# Poisson's ratio, transverse speed of sound and elastic constant C44 for crystals that contain sulfur

The table below lists the Poisson's ratio, transverse speed of sound and elastic constant C44 of 13 crystals that contain sulfur, calculated with PET-OMat-S+D3(BJ) in UPET.

```
crystal	structure	Poisson's ratio	transverse speed of sound (km/s)	C44 (GPa)
LaScB2S6	R-3	0.4195	1.92	12
Cd4TeS3	P-4m2	0.3815	1.64	17
CdHgS2	P3m1	0.3769	1.58	14
Cd3HgSe3S	R3m	0.3765	1.52	12
Cd2TeS	P-4m2	0.3735	1.57	17
Cd2SeS	P-4m2	0.3705	1.71	22
AlGaIn2S6	R3	0.3483	2.50	20
AlGa2InS6	R3	0.3476	2.66	21
Au3SbS3	R3c	0.3417	1.38	26
Zn3Cd3Te5S	P3m1	0.3378	1.73	14
ZrSO	P2_13	0.3305	3.24	54
ScInB2S6	R-3	0.3119	3.15	31
Ca6SeS5	P-62m	0.2306	3.63	39
```

- The Poisson's ratio ranges from 0.2306 for Ca6SeS5 to 0.4195 for LaScB2S6.
- Crystals with a higher elastic constant C44 tend to have a lower Poisson's ratio, although the trend is not strict.
- Compare Cd2SeS with Zn3Cd3Te5S. The elastic constant C44 is 22 GPa for Cd2SeS and 14 GPa for Zn3Cd3Te5S, so it is higher for Cd2SeS, yet the Poisson's ratio of Cd2SeS, 0.3705, is higher than the 0.3378 of Zn3Cd3Te5S.